**Computed density, formation energy and mean nearest-neighbour distance for crystals that contain antimony**

All entries in the table come from SevenNet-l3i5 calculations in SevenNet and give the density, formation energy and mean nearest-neighbour distance of 12 crystals that contain antimony.

```
crystal,density (g/cm³),formation energy (eV/atom),mean nearest-neighbour distance (Å)
CdNiSb4 (P2_1/c),7.290,-0.07,2.63
K2AgSbBr6 (Fm-3m),3.674,-1.10,3.04
Ga6InSb5P2 (R3m),5.191,-0.14,2.56
AlIn3Sb2P2 (R3m),4.753,-0.15,2.65
AlGa5Sb6 (P3m1),5.123,-0.13,2.68
AlSbO4 (P3_221),3.657,-1.89,1.79
TaSbO5 (P1),6.432,-2.03,1.95
Al3SbAs2O12 (C2),3.343,-1.95,1.74
Al2In2Sb3P (Pmm2),4.641,-0.19,2.62
TaPb2SbO6 (Fm-3m),8.836,-1.62,2.22
Ga5InSb3AsP2 (Cm),5.075,-0.23,2.50
InFe2Sb (P-6m2),7.896,0.04,2.62
```

The formation energy is usually higher where the mean nearest-neighbour distance is larger. The trend does not hold for K2AgSbBr6 and InFe2Sb, among others: K2AgSbBr6 has the larger mean nearest-neighbour distance of the two (3.04 Å against 2.62 Å) but a lower formation energy (-1.10 eV/atom against 0.04 eV/atom).

Such calculations leave open whether all of these crystals can be made. Several are so far only on paper.